# Table of layer spacing, energy above the bulk and mean nearest-neighbour distance for sheets that contain tellurium

Calculated values of layer spacing, energy above the bulk and mean nearest-neighbour distance for 14 sheets that contain tellurium follow. Method: rev-vdW-DF2. Program: VASP.

| crystal | form | layer spacing (Å) | energy above the bulk (J/m²) | mean nearest-neighbour distance (Å) |
|---|---|---|---|---|
| CoTe2 | 3 layers | 5.5675 | 0.70 | 2.5384 |
| PdPtTeS | 4 layers | 6.3160 | 0.67 | 2.4856 |
| Pd2TeSe3 | 2 layers | 3.7614 | 0.56 | 2.4861 |
| GeSnTeS | 3 layers | 5.9618 | 0.54 | 2.6626 |
| Ge2Sn2TeS3 | 2 layers | 10.8272 | 0.52 | 2.5732 |
| Sc2BiSbTe6 | 2 layers | 10.3000 | 0.49 | 2.9428 |
| Mn2TeSe | 2 layers | 6.0973 | 0.42 | 2.4224 |
| NbTeSe | 4 layers | 6.7267 | 0.42 | 2.6728 |
| Ge2BiSb3Te8 | 2 layers | 13.9344 | 0.41 | 2.9820 |
| GeBi2Te2S2 | 2 layers | 13.3372 | 0.35 | 2.8779 |
| Sb6Te7Se2 | 2 layers | 10.0990 | 0.35 | 2.9413 |
| BiSb5Te7Se2 | 2 layers | 10.1555 | 0.33 | 2.9883 |
| Ga2TeS | 4 layers | 8.0126 | 0.31 | 2.4868 |
| In2TeSe | 3 layers | 8.5758 | 0.26 | 2.7665 |

The largest mean nearest-neighbour distance belongs to BiSb5Te7Se2 (2.9883 Å), the smallest mean nearest-neighbour distance to Mn2TeSe (2.4224 Å). As a rule, the layer spacing is larger where the mean nearest-neighbour distance is larger.

The tendency fails for CoTe2 compared with PdPtTeS: mean nearest-neighbour distance 2.5384 Å against 2.4856 Å, yet layer spacing 5.5675 Å against 6.3160 Å, so its layer spacing is smaller despite its larger mean nearest-neighbour distance. Similar mean nearest-neighbour distance does not imply similar layer spacing: Pd2TeSe3 and Ga2TeS have 2.4861 Å and 2.4868 Å but 3.7614 Å and 8.0126 Å.